# Substitution energy, distance to the site's neighbours, change in volume per atom and density of states near the Fermi level across a set of indium-doped crystals

The table below lists the substitution energy, distance to the site's neighbours, change in volume per atom and density of states near the Fermi level of 13 indium-doped crystals. All values were calculated with PBE in GPAW.

\begin{tabular}{lrrrrrr}
\hline
crystal & crystal structure & defect & substitution energy (eV) & mean distance to neighbours (Å) & change in volume (\%) & DOS within 0.4 eV of the Fermi level (states/eV per atom) \\
\hline
Cd3Se2S & P-3m1 & In-doped, cell of 24 atoms & -0.271 & 2.84 & 0.478 & 0.1 \\
Ti2SiGe & Pmmm & In-doped, cell of 32 atoms & 1.131 & 2.89 & 1.752 & 0.7 \\
LiGeB4 & Pmmm & In-doped, cell of 24 atoms & 1.525 & 2.61 & 3.552 & 0.2 \\
V2AlC & P6\_3/mmc & In-doped, cell of 32 atoms & 0.832 & 2.87 & 1.560 & 0.6 \\
ZnCuSe2 & R3m & In-doped, cell of 28 atoms & -1.540 & 2.63 & 2.798 & 0.4 \\
NiSi2 & fluorite & In-doped, cell of 24 atoms & 0.992 & 2.49 & 2.820 & 0.3 \\
MgFeB4 & P6/mmm & In-doped, cell of 24 atoms & 2.521 & 2.57 & 3.485 & 0.4 \\
Cr2CuSe4 & spinel & In-doped, cell of 28 atoms & -0.417 & 2.59 & 3.996 & 0.3 \\
NbSiAs & P4/nmm & In-doped, cell of 24 atoms & 2.059 & 2.68 & 2.545 & 0.3 \\
Ge5Sn & P3m1 & In-doped, cell of 24 atoms & 0.253 & 2.62 & -0.271 & 0.1 \\
ScCuSi & P-62m & In-doped, cell of 27 atoms & 1.060 & 2.73 & 2.347 & 0.3 \\
ZnAl4Pd & I222 & In-doped, −1.2\% biaxial strain in the (100) plane, cell of 24 atoms & 1.378 & 2.75 & 1.640 & 0.3 \\
Ta2Ga3 & P4/m & In-doped, cell of 30 atoms & 0.730 & 2.94 & 1.202 & 0.5 \\
\hline
\end{tabular}

When the crystals are compared, those with a larger change in volume per atom usually show a smaller distance to the site's neighbours, though there may be exceptions. An exception is In-doped Ti2SiGe: its change in volume per atom is larger than that of In-doped Ge5Sn (1.752 % against −0.271 %), yet its distance to the site's neighbours is larger (2.89 Å against 2.62 Å). Looking at the distance to the site's neighbours, the two ends of the range are In-doped Ta2Ga3 with 2.94 Å and In-doped NiSi2 with 2.49 Å.